**Band gap and ionisation energy of films with (11-20) faces**

The calculations used revPBE+D3(BJ) in VASP 6.6.1 and cover 8 films with (11-20) faces. For each, the table gives the band gap and ionisation energy. Structural relaxation was carried out earlier with a separate method, PBEsol.

| crystal | crystal structure | film | band gap (eV) | ionisation energy (eV) |
|---|---|---|---|---|
| KHgSb(11-20) | P6_3/mmc | 4.8 Å | 1.0 | 3.402 |
| Li2AlAuAs2(11-20) | R3m | 8.5 Å | 0.6 | 3.946 |
| CaLiGaAs2(11-20) | P3m1 | 8.3 Å | 0.7 | 4.021 |
| Al4SbAsP2(11-20) | R3m | 10.0 Å | 0.4 | 4.888 |
| GaInN2(11-20) | P3m1 | 10.1 Å | 0.8 | 5.211 |
| GaInP2(11-20) | P3m1 | 8.0 Å | 1.7 | 5.338 |
| AlAuTe2(11-20) | R3m | 4.5 Å | 2.0 | 5.370 |
| Ca2BrCl3(11-20) | P-6m2 | 4.7 Å | 4.8 | 6.656 |

Crystals with a higher ionisation energy tend to have a larger band gap as well. A departure from this pattern appears for Al4SbAsP2(11-20) and KHgSb(11-20). The ionisation energy is higher for Al4SbAsP2(11-20) (4.888 eV) than for KHgSb(11-20) (3.402 eV), yet the band gap is smaller for Al4SbAsP2(11-20) (0.4 eV) than for KHgSb(11-20) (1.0 eV). Of all crystals listed, Ca2BrCl3(11-20) has the largest band gap (4.8 eV), while Al4SbAsP2(11-20) has the smallest band gap (0.4 eV). A mean band gap of 0.6 eV is found for the 3 crystals that contain arsenic, while the other crystals average 2.1 eV.